### Lattice parameter a and formation energy of crystals of space group Pm-3m that contain selenium

We take 7 crystals of space group Pm-3m that contain selenium and compare their lattice parameter a and formation energy, calculated with PET-OMat-S using UPET.

```
crystal	a (Å)	formation energy (eV/atom)
Zn4Se3S	5.3205	-0.4106
Cd4TeSe3	5.8554	-0.4066
In4Se3S	5.8726	-0.4225
Sn4SeS3	5.9032	-0.4179
La4SeS3	5.9371	-2.1113
Sn4Se3S	6.0065	-0.4266
BaCd3Se4	6.0700	-0.6996
```

BaCd3Se4 has the largest lattice parameter a in the table, 6.0700 Å, while Zn4Se3S has the smallest, 5.3205 Å. A higher formation energy usually comes with a smaller lattice parameter a here, with some exceptions. Take Cd4TeSe3 and Zn4Se3S: the formation energy is higher for Cd4TeSe3 (-0.4066 eV/atom against -0.4106 eV/atom), but the lattice parameter a is larger (5.8554 Å against 5.3205 Å).